## Calculated volume per atom and density for crystals of space group P3m1 that contain oxygen

In this section we compare 11 crystals of space group P3m1 that contain oxygen. With MACE-MPA-0 in MACE, we calculate their volume per atom and density, which the table lists. The formula of each crystal fixes its mean atomic mass, so this column is not a result of the calculations.

| crystal | volume per atom (Å³) | density (g/cm³) | mean atomic mass (u) |
|---|---|---|---|
| MgZn4O5 | 12.36 | 4.92 | 36.58 |
| TaWCO | 12.61 | 12.93 | 98.20 |
| Mg2ZnCdO4 | 13.32 | 4.52 | 36.30 |
| MgZn2GeO4 | 13.43 | 4.51 | 36.46 |
| K2NaNb3O9 | 13.52 | 4.29 | 34.93 |
| Zn3GeO4 | 13.53 | 5.10 | 41.60 |
| LaLu3O6 | 13.63 | 9.26 | 75.98 |
| Zn2CdO3 | 13.83 | 5.83 | 48.53 |
| SrSnO3 | 14.33 | 5.89 | 50.87 |
| BaSrMnSnO6 | 15.12 | 5.43 | 49.46 |
| AlGaSiO | 18.54 | 3.15 | 35.20 |

The highest density we find is that of TaWCO, 12.93 g/cm³, and the lowest density is that of AlGaSiO, 3.15 g/cm³. The density and the mean atomic mass mostly rise together: a higher density usually comes with a higher mean atomic mass. Compared with MgZn2GeO4, Mg2ZnCdO4 goes against the trend. It has a higher density, 4.52 g/cm³ instead of 4.51 g/cm³, and still its mean atomic mass of 36.30 u is lower than the 36.46 u of MgZn2GeO4. These calculations cannot tell whether every crystal here can actually be made. Some exist only on paper.